We calculated the formation energy and volume per atom of 9 crystals that contain sodium using PET-OMat-S as implemented in UPET 0.3.1. The table below collects the values. No calculation was needed for the mean atomic mass, which followed from each formula.

```
crystal,structure,mean atomic mass (u),formation energy (eV/atom),volume per atom (Å³)
Na6AsN,P-6m2,28,-0.0125,21.54
Na2AlGaS4,I-4,34,-1.0958,23.41
Na3BrCl2,I4/mmm,37,-1.8586,24.67
Na3YCl6,P2_1/c,37,-2.1814,26.16
NaMgSb,P4/nmm,56,-0.5041,27.96
NaYbS2,R-3m,65,-1.8721,22.15
NaLiNb2Se6,Amm2,69,-0.6924,35.55
NaCuHgTe2,P-4m2,108,-0.2022,29.47
NaPb,CsCl type,115,-0.1407,28.71
```

- Crystals with a larger volume per atom mostly had a higher mean atomic mass as well.
- Not every pair followed this tendency. Na3YCl6 had the larger volume per atom (26.16 Å³ against 22.15 Å³ for NaYbS2), yet its mean atomic mass was lower: 37 u against 65 u.
- At one end of the range was NaLiNb2Se6, with a volume per atom of 35.55 Å³. At the other was Na6AsN, with 21.54 Å³.